## Crystals of space group P-4m2, formation energy and minimum direct gap

Calculated formation energy and minimum direct gap for 14 crystals of space group P-4m2 (PBEsol, GPAW 26.7.0). The mean atomic mass is not a calculated result but follows from the formula.

| crystal | formation energy (eV/atom) | mean atomic mass (u) | minimum direct gap (eV) |
|---|---|---|---|
| NbBiO4 | -1.952 | 61 | 0.804 |
| Zn3HgS4 | -0.664 | 66 | 1.113 |
| MgHgSe2 | -0.711 | 96 | 0.619 |
| CuAgBr2 | -0.346 | 83 | 0.326 |
| CsKMgSe2 | -0.842 | 71 | 1.777 |
| TaAlO4 | -2.778 | 45 | 3.014 |
| ScInN2 | -0.843 | 47 | 1.933 |
| Cs2Pb2Br3Cl3 | -1.478 | 103 | 1.543 |
| Pb2SeS | -0.280 | 131 | 0.789 |
| LaTaO4 | -2.965 | 64 | 2.474 |
| ZrSnS4 | -0.844 | 56 | 0.846 |
| TiSiC2 | -0.017 | 25 | 0.364 |
| Zr3TiO8 | -3.362 | 37 | 2.337 |
| Zr2HfGeO8 | -2.941 | 47 | 1.078 |

Most crystals with a higher formation energy have a smaller minimum direct gap, but the trend is not strict. Compare CsKMgSe2 with NbBiO4: CsKMgSe2 has the higher formation energy (-0.842 eV/atom against -1.952 eV/atom) but the larger minimum direct gap (1.777 eV against 0.804 eV).

A further case: formation energy is -0.843 eV/atom for ScInN2 and -2.941 eV/atom for Zr2HfGeO8, so ScInN2 has the higher formation energy. Even so, the minimum direct gap of ScInN2 (1.933 eV) is larger than that of Zr2HfGeO8 (1.078 eV). For the 5 entries that contain oxygen, the mean formation energy comes to -2.800 eV/atom, against -0.669 eV/atom for the others. Range of formation energy: from -3.362 eV/atom for Zr3TiO8 up to -0.017 eV/atom for TiSiC2.